# Gap between filled and empty levels and change in volume per atom in point defects in crystals that contain oxygen, calculated values

r2SCAN+D3(BJ) calculations in VASP supply the gap between filled and empty levels and change in volume per atom for the 10 point defects in crystals that contain oxygen of this table.

```
crystal   crystal structure                      defect  gap between filled and empty levels (eV)  change in volume (%)
ZnSn7O8                Pmm2                     12.5% N                                      0.00                  −2.8
HgO                    Pnma                    12.5% Bi                                      0.00                  −1.9
Mg3H4O5               P-3m1  Li-doped, cell of 48 atoms                                      0.00                  −0.6
PbO                  P4/nmm                    12.5% Ag                                      0.53                  −1.4
AgNO2                  Imm2  Au-doped, cell of 32 atoms                                      1.24                   1.7
NiO2              CdI2 type  Cu-doped, cell of 27 atoms                                      0.00                  −0.4
In2O3                  Pbcn                    12.5% Ga                                      1.69                  −3.3
ZnCdH4O4               P2/m  Cu-doped, cell of 40 atoms                                      1.84                  −0.8
Mg3ZnO4                R-3m                    16.7% Al                                      0.00                   0.6
SiO2                 I4/mcm   B-doped, cell of 24 atoms                                      0.35                  −1.5
```

Sorting the table by gap between filled and empty levels leaves the change in volume per atom without a clear pattern. Au-doped AgNO2 has the largest change in volume per atom in the table (1.7 %). The smallest belongs to In2O3 with 12.5% Ga (−3.3 %).